# Computed volume per atom and elastic constant C11 across crystals of space group P4/mmm

The table below lists the volume per atom and elastic constant C11 of 9 crystals of space group P4/mmm, all calculated with LDA in the unnamed plane-wave code.

```
crystal	volume per atom (Å³)	C11 (GPa)
CaSn2PbO6	12.863	336
SrSn2PbO6	13.057	329
Mn6ZnGeC2	10.305	538
LiAg	14.172	60
Sr2TiNbO6	12.069	338
SrCaSn2O6	12.791	344
LaAl2BiO6	10.368	373
FeCo2Ni	10.158	330
LaScAl2O6	9.784	393
```

Among the crystals in the table, Mn6ZnGeC2 has the highest elastic constant C11 at 538 GPa, and LiAg has the lowest at 60 GPa. The volume per atom mostly runs against the elastic constant C11: when the elastic constant C11 is higher, the volume per atom is usually smaller. One exception is SrCaSn2O6. Its elastic constant C11 is higher than that of FeCo2Ni (344 GPa against 330 GPa), yet its volume per atom is larger (12.791 Å³ against 10.158 Å³). Similar elastic constant C11 does not guarantee similar volume per atom: SrSn2PbO6 has 329 GPa and 13.057 Å³, while FeCo2Ni has 330 GPa and 10.158 Å³.